### Table of crystals of space group P2 with minimum direct gap and effective electron mass

We calculated the minimum direct gap and effective electron mass of 6 crystals of space group P2. The method was LAK. The calculations ran in VASP. The crystal structures were relaxed beforehand with PBEsol. The mean atomic mass is not a result of the calculations. It follows from the formula.

\begin{tabular}{lrrr}
\hline
crystal & minimum direct gap (eV) & mean atomic mass (u) & electron mass (mₑ) \\
\hline
SnSiO4 & 2.947 & 35 & 0.47 \\
HfGePbO6 & 2.557 & 62 & 1.00 \\
WGePbO6 & 4.106 & 62 & 1.25 \\
ZrGePbO6 & 2.678 & 52 & 1.40 \\
InCuW2O8 & 0.836 & 56 & 2.23 \\
AlCuW2O8 & 0.879 & 49 & 2.26 \\
\hline
\end{tabular}

No crystal in the table has a minimum direct gap above that of WGePbO6, which is 4.106 eV. No crystal has one below that of InCuW2O8, which is 0.836 eV. Compare the minimum direct gap with the effective electron mass. Where the minimum direct gap is larger, the effective electron mass tends to be smaller. The tendency does not hold for WGePbO6 and SnSiO4. The minimum direct gap of WGePbO6 is 4.106 eV, that of SnSiO4 is 2.947 eV. The effective electron mass of WGePbO6 is 1.25 mₑ, that of SnSiO4 is 0.47 mₑ, so it is larger for WGePbO6. Averaged over the 3 crystals that contain lead, the minimum direct gap is 3.114 eV. Averaged over the others, it is 1.554 eV.